With LDA in SIESTA, the density and effective electron mass were calculated for 10 crystals that contain fluorine, and the table collects the results. No calculation is needed for the mean atomic mass, which follows from the formula.

```
crystal              density (g/cm³)  electron mass (mₑ)  mean atomic mass (u)
Ca4Cl5F3 (P-43m)                2.79                1.12                 32.88
SrBrF (P4/nmm)                  5.08                0.50                 62.17
PbF4 (I4/mmm)                   6.83                0.56                 56.64
Cd2HgF6 (C2/c)                  7.76                0.35                 59.93
Cd2HgF6 (Immm)                  7.77                0.34                 59.93
Ba3In2O5F2 (I4/mmm)             6.53                0.33                 63.30
InF3 (ReO3 type)                4.10                0.39                 42.95
NaBrF (I4/mmm)                  3.78                0.61                 40.63
Sn2OF5 (C2/m)                   5.30                0.49                 43.55
Ba3Sc2O5F2 (I4/mmm)             5.67                0.68                 51.66
```

- The effective electron mass of Ca4Cl5F3, 1.12 mₑ, is the largest in the table, and that of Ba3In2O5F2, 0.33 mₑ, is the smallest.
- Crystals with a larger effective electron mass tend to have a lower mean atomic mass.
- An exception is PbF4: its effective electron mass is larger than that of InF3 (0.56 mₑ against 0.39 mₑ), yet its mean atomic mass is higher (56.64 u against 42.95 u).

Volumes from LDA are usually slightly smaller than measured ones, which makes the densities slightly too high.